### Distance to the site's neighbours and change in volume per atom across point defects in crystals that contain nickel

Using UPET 0.3.1 with PET-MAD-S 1.6, we calculated the distance to the site's neighbours and change in volume per atom of 8 point defects in crystals that contain nickel. The table summarises these values.

```
crystal     crystal structure                                            defect  mean distance to neighbours (Å)  change in volume (%)
Al4CoNiRu2               R-3m                        Mn-doped, cell of 32 atoms                            2.482                -0.614
NiS                 NiAs type                                          8.33% Cu                            2.487                 1.091
NiRu                     R-3m  25% Pt, −0.8% biaxial strain in the (0001) plane                            2.589                 3.716
Al3Ni2                   R-3m                                          12.5% Pd                            2.644                 1.908
ZrNi                     Cmcm                                          12.5% Mn                            2.676                -0.095
TiInNi2               Heusler                                          12.5% Hf                            2.682                 1.136
CoNiSi4                  R-3m                                            25% Sn                            2.717                14.838
Al4Ni3Pt                 Cmmm                        Zn-doped, cell of 32 atoms                            2.734                -0.231
```

CoNiSi4 with 25% Sn has the largest change in volume per atom of the table, 14.838 %. At the other end is Mn-doped Al4CoNiRu2, with -0.614 %. In this table, the change in volume per atom and the distance to the site's neighbours show no clear relation to each other.